The minimum direct gaps of crystals of space group P-3m1

Using GPAW, the minimum direct gaps of 8 crystals of space group P-3m1 were calculated with WC. The results are set out in the table below. The crystal structures had been relaxed beforehand with another method, PBE. Unlike the other columns, the mean atomic mass was not calculated but taken from the formula.

| crystal | minimum direct gap (eV) | mean atomic mass (u) |
|---|---|---|
| Al2GaInO6 | 2.547 | 33 |
| AlGaCu2O4 | 1.901 | 36 |
| Sc2GaInO6 | 1.938 | 37 |
| SrCd2P2 | 0.580 | 75 |
| Pb3SeS2 | 0.317 | 127 |
| CsCu3S2 | 1.832 | 65 |
| K2PdC2 | 1.387 | 42 |
| Lu2GaInO6 | 1.057 | 63 |

The largest minimum direct gap in the table belongs to Al2GaInO6, at 2.547 eV, and the smallest to Pb3SeS2, at 0.317 eV. Crystals with a larger minimum direct gap mostly have a lower mean atomic mass. Not every pair fits, however. For Sc2GaInO6 and AlGaCu2O4 the minimum direct gap is 1.938 eV and 1.901 eV, and the mean atomic mass is 37 u and 36 u, so the larger minimum direct gap here goes with the higher mean atomic mass.

Calculations of this kind do not show whether all of these crystals can actually be made, and some of them exist only on paper.